# Computed band gaps for crystals of space group P-3m1

The band gaps given here for 20 crystals of space group P-3m1 are results of HSE03 calculations run in VASP 6.6.1. The geometries used here come from an earlier relaxation with PBEsol. The mean atomic mass column is derived from the formula, not from the calculations.

| crystal | mean atomic mass (u) | band gap (eV) |
|---|---|---|
| La2O3 | 65.16 | 5.1 |
| HfTiO4 | 48.39 | 4.8 |
| ZrTiO4 | 33.85 | 4.8 |
| TiTl2F6 | 63.40 | 4.6 |
| K3NaTe2O8 | 37.39 | 4.0 |
| Gd2SO2 | 75.71 | 3.9 |
| TiSnO4 | 38.43 | 3.9 |
| La2SeO2 | 77.76 | 3.2 |
| Y2SeO2 | 57.76 | 3.0 |
| AlIn2N3 | 49.77 | 2.1 |
| GaIn2N3 | 56.90 | 1.3 |
| Cs4CuIrC4 | 83.54 | 1.3 |
| Sc2AlN3 | 26.49 | 1.2 |
| CaMg2Sb2 | 66.44 | 1.1 |
| YbMg2Sb2 | 93.04 | 1.0 |
| Pb3SeS2 | 127.45 | 0.6 |
| Mg6SeSO4 | 26.74 | 0.0 |
| ZrHf5N6 | 88.98 | 0.0 |
| Mg3SeO2 | 30.65 | 0.0 |
| CsVMo2O8 | 41.98 | 0.0 |

No clear trend links the band gap to the mean atomic mass here. The 4 crystals that contain titanium have a mean band gap of 4.5 eV. The others have a mean band gap of 1.7 eV.